## Calculated band gap and effective electron mass of crystals of space group R3

The table below lists the calculated band gap and effective electron mass of 11 crystals of space group R3. All values were obtained with PBE in VASP 6.6.1.

```
crystal,band gap (eV),electron mass (mₑ)
NaLiNb2S6,0.908,0.607
ScBBi2O6,2.985,1.136
La2ScInO6,3.941,0.625
Al2Te3,0.597,0.157
ScAl3Ga4S12,1.268,0.198
Hf2MnZnO6,2.111,0.500
Li2WSnS6,0.604,0.320
GaIn2BiSe6,0.692,0.235
MgTi2CdO6,3.144,2.748
BaCdSn2O6,1.253,0.214
HfZnCdGeO6,2.311,0.282
```

At the upper end of the effective electron mass column stands MgTi2CdO6 with 2.748 mₑ. At the lower end stands Al2Te3 with 0.157 mₑ. There is a general tendency for the band gap to be larger in crystals whose effective electron mass is larger. An exception is found in Li2WSnS6 and ScAl3Ga4S12. The effective electron mass is 0.320 mₑ for Li2WSnS6 and 0.198 mₑ for ScAl3Ga4S12, so Li2WSnS6 has the larger effective electron mass, while its band gap, 0.604 eV, is smaller than that of ScAl3Ga4S12, 1.268 eV. Band gaps calculated with PBE are usually smaller than measured ones.